**Computed formation energy and volume per atom for crystals of three elements**

Calculated values, MACE-MPA-0 in MACE: formation energy and volume per atom for 9 crystals of three elements, one row per crystal.

| crystal | structure | formation energy (eV/atom) | volume per atom (Å³) |
|---|---|---|---|
| CoNiSi2 | P2_1 | -0.5443 | 10.920 |
| Ta2RuN3 | P-62m | -0.7193 | 11.058 |
| GaIn2N3 | P-3m1 | 0.1911 | 11.867 |
| ScTaO4 | Pnc2 | -3.3534 | 11.954 |
| In2AsP | P4/nmm | -0.0153 | 22.251 |
| Si3Ge4Sn | P-4m2 | 0.0618 | 23.325 |
| Ba4SO3 | Pm-3m | -2.3104 | 25.270 |
| TiP2S6 | Fdd2 | -0.6077 | 26.667 |
| Al2GaSb3 | I-4m2 | -0.1686 | 29.855 |

GaIn2N3 has the highest formation energy in the table (0.1911 eV/atom), and ScTaO4 has the lowest formation energy (-3.3534 eV/atom). I checked whether the volume per atom tracks the formation energy, and in this set it does not in any clear way.